### Calculated density, formation energy, band gap and mean nearest-neighbour distance for crystals of space group R-3

What follows is a table of 17 crystals of space group R-3. The density, formation energy, band gap and mean nearest-neighbour distance in it were calculated at the LDA level with SIESTA.

```
crystal	density (g/cm³)	formation energy (eV/atom)	band gap (eV)	mean nearest-neighbour distance (Å)
AsTe3H	6.62	0.18	0.000	2.3677
MoSn2Te6	7.04	-0.11	0.000	2.7741
Mo6SnS8	5.97	-0.91	0.000	2.4108
Mo6PbS8	6.44	-0.93	0.000	2.4148
CaMo6S8	5.54	-1.16	0.000	2.4137
CdPbO3	8.95	-1.34	0.000	2.1705
LiBiO3	7.27	-1.42	0.873	2.0845
GaInO3	7.00	-2.13	1.726	1.9802
RbAlC2O6	3.33	-2.24	4.494	1.4982
CsAlC2O6	3.74	-2.24	4.512	1.5146
KAlC2O6	2.86	-2.25	4.500	1.4835
CdTiO3	6.05	-2.71	3.036	1.9367
Na2TaNbO6	6.01	-3.06	2.304	2.0389
Li2TaNbO6	6.21	-3.14	2.814	1.9552
Al2O3	3.88	-3.40	6.112	1.8345
MgHfO3	7.50	-3.60	5.036	2.0152
YScO3	4.83	-4.01	4.372	2.0843
```

As a rough rule, crystals with a higher formation energy here tend to have a smaller band gap, though not in every case. For CsAlC2O6 and Li2TaNbO6, the formation energy is −2.24 eV/atom and −3.14 eV/atom, and the band gap is 4.512 eV and 2.814 eV. Here the crystal with the higher formation energy has the larger band gap, against the tendency. Likewise, RbAlC2O6 does not follow the pattern when compared with Na2TaNbO6. Its formation energy is higher, at −2.24 eV/atom against −3.06 eV/atom, while its band gap, at 4.494 eV, is larger than that of Na2TaNbO6, which is 2.304 eV. The formation energy ranges from −4.01 eV/atom for YScO3 up to 0.18 eV/atom for AsTe3H. If you take the 12 entries that contain oxygen, their formation energy averages −2.63 eV/atom. For the others the average is −0.59 eV/atom.